Minimum direct gap, mean nearest-neighbour distance and density for a set of crystals that contain indium

Listed here are the minimum direct gap, mean nearest-neighbour distance and density of 10 crystals that contain indium, as obtained from HSE06 calculations run in VASP 6.6.1.

```
crystal       structure  minimum direct gap (eV)  mean nearest-neighbour distance (Å)  density (g/cm³)
Al3InN4            P3m1                      2.7                                1.907              4.5
InAgO2         P6_3/mmc                      2.5                                2.108              7.1
In2CdO4          spinel                      2.6                                2.189              6.9
YAlIn2N4           Cmmm                      1.5                                2.198              7.0
YSc2InN4           P2/m                      1.9                                2.285              5.8
GaInAsP            Pmm2                      1.1                                2.458              5.0
AlGa2InAs4         Amm2                      1.2                                2.476              5.0
InP         zinc blende                      1.4                                2.555              4.7
InAs           wurtzite                      0.5                                2.641              5.5
Al3InSb4           Pmm2                      1.7                                2.688              4.6
```

In most cases, the crystals with a larger minimum direct gap are those with a smaller mean nearest-neighbour distance. One exception is Al3InSb4. Its minimum direct gap is larger than that of GaInAsP (1.7 eV against 1.1 eV), and still its mean nearest-neighbour distance, at 2.688 Å, is larger than that of GaInAsP, at 2.458 Å. The 3 crystals that contain arsenic have a mean minimum direct gap of 0.9 eV. For the others, the mean is 2.0 eV.